This table holds band gap, birefringence, refractive index and formation energy for 13 crystals that contain magnesium, all calculated in the unnamed plane-wave code at the PBEsol level. PBEsol tends to give band gaps below the measured values.

| crystal | band gap (eV) | birefringence, extraordinary less ordinary index | long-wavelength refractive index | formation energy (eV/atom) |
|---|---|---|---|---|
| MgSn2TeO6 (Fm-3m) | 2.1 | 0.000 | 2.6 | -1.4102 |
| MgZn4S5 (I-4m2) | 2.2 | -0.027 | 2.4 | -0.9411 |
| MgCd3S4 (I-42m) | 1.6 | -0.002 | 2.4 | -0.8383 |
| MgZn3S4 (P-43m) | 2.3 | 0.000 | 2.4 | -0.9665 |
| MgTaNbO6 (P-42_1m) | 2.4 | 0.099 | 2.4 | -2.8447 |
| CaLiMg3B3N6 (R-3m) | 2.2 | 0.102 | 2.2 | -0.9281 |
| MgMoO4 (I4_1/a) | 2.4 | 0.012 | 2.1 | -2.2778 |
| Mg3ZnS4 (P-43m) | 2.9 | 0.000 | 2.1 | -1.2618 |
| Mg8Se3S5 (P3m1) | 2.6 | 0.004 | 2.1 | -1.3378 |
| Mg3ZnO4 (Pm-3m) | 2.2 | 0.000 | 1.9 | -2.4220 |
| MgGeO3 (R-3) | 3.9 | -0.090 | 1.9 | -2.2219 |
| Mg4SiSnO8 (F-43m) | 3.1 | 0.000 | 1.9 | -2.5391 |
| CsMgF3 (cubic perovskite) | 6.9 | 0.000 | 1.6 | -3.2100 |

CaLiMg3B3N6 has the highest birefringence, 0.102. MgGeO3 has the lowest, -0.090. In this set, birefringence does not follow formation energy in any clear way. MgZn4S5 and CaLiMg3B3N6 have nearly the same formation energy (-0.9411 eV/atom, -0.9281 eV/atom) but clearly different birefringence (-0.027, 0.102).